For 17 crystals that contain oxygen, the cohesive energies were calculated with RPA@HF in VASP. The results follow. The structures used here are those obtained by relaxation with HSE06. Unlike the other columns, the mean atomic mass requires no calculation, only the formula.

\begin{tabular}{lrrr}
\hline
crystal & structure & cohesive energy (eV/atom) & mean atomic mass (u) \\
\hline
MgO & wurtzite & 4.82 & 20.15 \\
PNO & I2\_12\_12\_1 & 4.48 & 20.33 \\
LiAgB2O4 & I-4 & 5.09 & 25.05 \\
MgGeO3 & R-3 & 4.75 & 28.99 \\
MgZnO2 & P3m1 & 4.14 & 30.42 \\
AsNO & I2\_12\_12\_1 & 3.21 & 34.98 \\
SrMgO2 & P4/mmm & 4.48 & 35.98 \\
SrO2 & I4/mmm & 4.07 & 39.87 \\
SrCaO2 & P4/mmm & 4.99 & 39.92 \\
ZnO & wurtzite & 3.44 & 40.69 \\
AlAgO2 & R-3m & 4.74 & 41.71 \\
BaSrO4 & Cmmm & 4.06 & 48.16 \\
SbNO & I2\_12\_12\_1 & 2.84 & 50.59 \\
SrO & NiAs type & 4.77 & 51.81 \\
BaO2 & I4/mmm & 4.12 & 56.44 \\
BaSrO2 & P4/mmm & 4.75 & 64.24 \\
BaO & NiAs type & 4.70 & 76.66 \\
\hline
\end{tabular}

Within this set, the cohesive energy does not follow the mean atomic mass in any recognizable way. With almost equal mean atomic masses, 39.92 u for SrCaO2 and 40.69 u for ZnO, the two crystals still differ markedly in cohesive energy: 4.99 eV/atom against 3.44 eV/atom.